Set: 11 crystals of space group P6_3/mmc. Quantities: electron mean free path at 300 K, volume per atom, elastic constant C44 and phonon-limited resistivity at 300 K. Source: PBEsol calculations in the unnamed plane-wave code.

| crystal | electron mean free path at 300 K (nm) | volume per atom (Å³) | C44 (GPa) | resistivity from phonons at 300 K (μΩ cm) |
|---|---|---|---|---|
| HfNbN2 | 2.18 | 10.9 | 131.34 | 47 |
| Y | 2.66 | 30.8 | 23.75 | 51 |
| Ta2Al3Ir | 3.93 | 15.1 | 120.88 | 49 |
| V2SnC | 4.61 | 13.2 | 98.66 | 24 |
| ZrNi2Sn | 5.64 | 15.6 | 72.10 | 33 |
| Nb2AlN | 7.41 | 13.7 | 156.47 | 35 |
| Zr2HfC | 8.13 | 17.9 | 59.93 | 27 |
| Ti2AlN | 8.69 | 12.9 | 135.47 | 18 |
| Nb2Al3Ni | 14.49 | 14.6 | 112.01 | 19 |
| ZrHfN2 | 22.97 | 11.6 | 190.60 | 23 |
| Au | 31.81 | 17.0 | 19.43 | 3 |

Of all entries, Y shows the largest volume per atom, 30.8 Å³. At the other end is HfNbN2, with 10.9 Å³. In most cases, where the volume per atom is larger, the elastic constant C44 is lower. Not all pairs follow the trend. Ta2Al3Ir has a larger volume per atom than V2SnC (15.1 Å³ vs. 13.2 Å³). Its elastic constant C44 is higher, though: 120.88 GPa vs. 98.66 GPa. Likewise, Nb2AlN does not follow the tendency when set against HfNbN2. Its volume per atom is 13.7 Å³, while HfNbN2 has 10.9 Å³. So Nb2AlN has the larger volume per atom. Its elastic constant C44 of 156.47 GPa is still higher than the 131.34 GPa of HfNbN2.